# A worked example: mean nearest-neighbour distance, maximum atomic spin moment and density in crystals of four elements

We calculated the mean nearest-neighbour distance, maximum atomic spin moment and density of 6 crystals of four elements with LDA, running the calculations in VASP 6.6.1. The table gathers the results.

```
crystal	mean nearest-neighbour distance (Å)	max. spin moment of an atom (μB)	density (g/cm³)
CaHfCo5Ni5 (Cmm2)	2.38	1.3	9.1
Mn2Fe4CoNi (R3m)	2.33	2.1	9.1
TaNbV2O8 (Pm)	1.92	1.5	6.6
V4BeCdO8 (F-43m)	1.87	0.5	5.7
Mg4CdNiO6 (P2/m)	2.08	1.5	5.3
FeCoC2O6 (R-3)	1.44	3.6	4.5
```

The 3 crystals that contain nickel have a mean density of 7.8 g/cm³. For the others the mean is 5.6 g/cm³. There is a tendency here, though not a strict law. A higher density generally goes with a larger mean nearest-neighbour distance. Not every pair follows this rule. TaNbV2O8 has a higher density than Mg4CdNiO6 (6.6 g/cm³ against 5.3 g/cm³), yet its mean nearest-neighbour distance is smaller: 1.92 Å against 2.08 Å.